## Data set: minimum direct gap, surface energy, electron affinity and mean nearest-neighbour distance of films with (001) faces

For 6 films with (001) faces, we report the minimum direct gap, surface energy, electron affinity and mean nearest-neighbour distance as obtained from calculations with r2SCAN, run in the unnamed plane-wave code.

| crystal | crystal structure | film | minimum direct gap (eV) | surface energy (J/m²) | electron affinity (eV) | mean nearest-neighbour distance (Å) |
|---|---|---|---|---|---|---|
| InSb(001) | Pa-3 | 7.9 Å | 0.968 | 0.331 | 3.9 | 2.8079 |
| RbF(001) | rock salt | 14.4 Å | 5.744 | 0.192 | 0.4 | 2.7863 |
| TiO2(001) | I4_1/amd | 4.9 Å | 2.515 | 1.291 | 4.2 | 1.9177 |
| Li2O(001) | Pnma | 14.6 Å | 3.128 | 0.715 | 0.9 | 1.9063 |
| BaO2(001) | I4/mmm | 13.7 Å | 2.783 | 0.344 | 1.8 | 1.8782 |
| ScVO4(001) | I4_1/a | 13.2 Å | 2.772 | 0.701 | 5.3 | 1.7897 |

Looking at the minimum direct gap and the electron affinity side by side, one tends to fall as the other rises: a larger minimum direct gap mostly comes with a smaller electron affinity. One departure from this trend is ScVO4(001): its minimum direct gap of 2.772 eV is larger than that of InSb(001) (0.968 eV), yet its electron affinity, 5.3 eV, is larger than the 3.9 eV of InSb(001).